## Results for crystals that contain antimony: mean nearest-neighbour distance, formation energy and density

The table below lists mean nearest-neighbour distance, formation energy and density for 9 crystals that contain antimony, all calculated with r2SCAN+D3(BJ) in VASP.

| crystal | structure | mean nearest-neighbour distance (Å) | formation energy (eV/atom) | density (g/cm³) |
|---|---|---|---|---|
| AlB3SbN3 | Pmm2 | 1.5848 | -0.06 | 3.63 |
| B2SbN | Cmm2 | 1.6309 | 0.61 | 4.20 |
| CaSbAsO6 | P312 | 1.9194 | -2.09 | 4.99 |
| BiSb3S6 | Cm | 2.5128 | -0.35 | 4.98 |
| Al4Sb3As | P-43m | 2.5581 | -0.29 | 4.16 |
| Sb4Se3S3 | Pm | 2.5704 | -0.33 | 5.23 |
| Al3In2Sb5 | R3m | 2.6910 | -0.20 | 4.89 |
| Bi4Sb4Te5SeS6 | Pm | 2.8859 | -0.32 | 6.44 |
| Bi4Sb2Se3 | P-3m1 | 2.9721 | -0.18 | 8.08 |

Looking at the mean nearest-neighbour distance, Bi4Sb2Se3 sits at the top with 2.9721 Å, while AlB3SbN3 is at the bottom with 1.5848 Å. If you compare crystals two at a time, the one with the larger mean nearest-neighbour distance mostly also has the higher density. Look at Al4Sb3As and CaSbAsO6 to see that the rule is not strict: Al4Sb3As has a larger mean nearest-neighbour distance (2.5581 Å against 1.9194 Å), but a lower density (4.16 g/cm³ against 4.99 g/cm³).